**Worked example with crystals of space group P6_3/mmc and their mean nearest-neighbour distance and band gap**

For this exercise we took 15 crystals of space group P6_3/mmc and calculated their mean nearest-neighbour distance and band gap with HSE06, using VASP 6.6.1. The results are in the table. The mean atomic mass in the table was not a result of the calculations. It followed directly from the chemical formula.

```
crystal,mean atomic mass (u),mean nearest-neighbour distance (Å),band gap (eV)
NaBeBi,80.33,2.7725,1.287
Ge,72.63,2.4550,0.417
LaAgO2,69.69,2.1422,4.241
CdO,64.20,2.2369,1.088
Cu,63.55,2.5651,0.000
KTaO2,63.01,2.2651,1.950
NaTaO2,58.98,2.1874,2.334
YAgO2,57.19,2.1142,3.871
GaAgO2,52.40,2.0249,2.079
SrO,51.81,2.4671,3.998
NaBeSb,51.25,2.7085,1.455
YCuO2,46.11,1.9383,4.005
AlCuS2,38.66,2.2158,2.498
TiO2,26.62,1.8010,4.998
NaBeP,20.99,2.4282,2.168
```

Looking down the band gap column, we found the largest value for TiO2 (4.998 eV) and the smallest for Cu (0.000 eV). The mean nearest-neighbour distance and the band gap tended to move in opposite directions. Crystals whose mean nearest-neighbour distance was larger mostly had a band gap that was smaller. The trend breaks for SrO and GaAgO2. Although the mean nearest-neighbour distance of SrO is larger (2.4671 Å, compared with 2.0249 Å for GaAgO2), the band gap of SrO is larger (3.998 eV, compared with 2.079 eV). With a mean nearest-neighbour distance of 2.4550 Å, Ge was almost level with SrO at 2.4671 Å. The band gap, however, was 0.417 eV for Ge and 3.998 eV for SrO. The 9 crystals that contain oxygen had a mean band gap of 3.174 eV. For the other crystals the mean was 1.304 eV.